## Calculated ionisation energy and effective electron mass for sheets that contain oxygen

Using Quantum ESPRESSO 7.5 with PBE+D3(BJ), we computed the ionisation energy and effective electron mass of 13 sheets that contain oxygen. The results are listed in the table.

```
crystal,form,ionisation energy (eV),electron mass (mₑ)
LiIO4,3 layers,8.663,0.82
InClO,single layer,7.682,0.39
Ge2CO2,3 layers,7.509,0.29
InBrO,2 layers,7.159,0.29
Hg2GeO4,2 layers,6.750,0.66
LaIO,single layer,6.543,0.61
SrH4O3,single layer,5.797,0.69
Bi2S2O,single layer,5.023,0.14
CaH2O2,single layer,4.894,0.76
Tl2O,single layer,4.773,0.13
PbO,2 layers,4.697,0.29
MgH2O2,3 layers,4.465,0.83
Mg4H2O5,2 layers,3.626,0.92
```

The highest ionisation energy in the table was found for LiIO4, at 8.663 eV, while the lowest ionisation energy was that of Mg4H2O5, at 3.626 eV. I looked for a link between ionisation energy and effective electron mass but found none that was clear in these data. For the 4 crystals that contain hydrogen, the mean ionisation energy came to 4.696 eV, compared with 6.533 eV for all the others.